Calculations with r2SCAN+rVV10, performed in VASP 6.6.1, yield the band gaps of the 13 crystals that contain hafnium listed below. The structures used here are those obtained earlier by relaxation with PBE+D3(BJ). Mean atomic masses are included for reference. They are fixed by the formula and are not calculated quantities.

| crystal | structure | mean atomic mass (u) | band gap (eV) |
|---|---|---|---|
| Hf2TeSe3 | P3m1 | 120.2 | 0.00 |
| Hf2TeSe2S | Cm | 112.4 | 0.00 |
| Hf3SnSe8 | P-3m1 | 107.2 | 0.58 |
| HfTaSe4 | C2/m | 112.6 | 0.00 |
| Hf3SnO8 | P-3m1 | 65.2 | 2.69 |
| HfGeTe4 | Cmc2_1 | 126.9 | 0.34 |
| HfTiS6 | Pm | 52.3 | 0.83 |
| ZrHfSeS3 | P3m1 | 74.1 | 0.69 |
| HfSeS | P-3m1 | 96.5 | 0.47 |
| HfPd2Te4Se2 | P3m1 | 117.7 | 0.00 |
| Hf3SnTe8 | P-3m1 | 139.6 | 0.00 |
| Hf3SnS8 | P-3m1 | 75.9 | 1.18 |
| ZrHfBr2N2 | Pmm2 | 76.3 | 2.34 |

A larger band gap goes, as a rule, with a lower mean atomic mass. The tendency does not hold for HfGeTe4 and Hf2TeSe2S. With a band gap of 0.34 eV, HfGeTe4 exceeds Hf2TeSe2S (0.00 eV), but the mean atomic mass of HfGeTe4, 126.9 u, is higher than that of Hf2TeSe2S, 112.4 u. A mean band gap of 0.07 eV is found for the 5 crystals that contain tellurium, and one of 1.10 eV for the rest. For Hf3SnO8 2.69 eV, Hf3SnS8 1.18 eV, Hf3SnSe8 0.58 eV, Hf3SnTe8 0.00 eV, in which one element moves down its group, each step brings a decrease in band gap.